### Calculated mean nearest-neighbour distance, formation energy and density, crystals of space group P4/mmm

The following table holds mean nearest-neighbour distance, formation energy and density of 11 crystals of space group P4/mmm, as computed with PBE in VASP. Mean atomic mass needs no calculation. The formula fixes it.

| crystal | mean nearest-neighbour distance (Å) | mean atomic mass (u) | formation energy (eV/atom) | density (g/cm³) |
|---|---|---|---|---|
| Cs2LiInI6 | 3.16 | 114.90 | −1.1416 | 4.26 |
| AgSbSe2 | 2.82 | 96.89 | −0.1255 | 6.71 |
| Zn2NiAu | 2.71 | 96.61 | −0.2043 | 11.35 |
| BaSr2Ta3O9 | 2.20 | 66.63 | −2.8672 | 8.11 |
| Y2InPdSi4 | 2.91 | 63.92 | −0.3587 | 5.63 |
| Fe3Ni2 | 2.50 | 56.98 | −0.0300 | 8.30 |
| Ca2TaBiO6 | 2.23 | 56.61 | −2.1604 | 6.17 |
| RbLaZr2O6 | 2.25 | 50.28 | −3.1937 | 5.75 |
| TiSnSO2 | 2.23 | 46.13 | −1.6795 | 4.98 |
| SrCaCo2O4 | 2.08 | 38.70 | −1.8402 | 5.13 |
| SrCaTi2O6 | 2.11 | 31.94 | −3.1320 | 4.42 |

- The mean nearest-neighbour distance spans from 2.08 Å for SrCaCo2O4 to 3.16 Å for Cs2LiInI6.
- The table shows the mean nearest-neighbour distance mostly following the mean atomic mass: higher mean atomic mass, larger mean nearest-neighbour distance.
- Not every pair follows the pattern. For BaSr2Ta3O9 and RbLaZr2O6, the mean atomic masses are 66.63 u and 50.28 u, so BaSr2Ta3O9 has the higher mean atomic mass, yet the mean nearest-neighbour distances are 2.20 Å and 2.25 Å, and the mean nearest-neighbour distance of BaSr2Ta3O9 is the smaller one.
- Likewise, the comparison of Zn2NiAu with Y2InPdSi4 runs against the tendency. Zn2NiAu has the higher mean atomic mass, 96.61 u compared with 63.92 u, but its mean nearest-neighbour distance of 2.71 Å is smaller than the 2.91 Å we compute for Y2InPdSi4.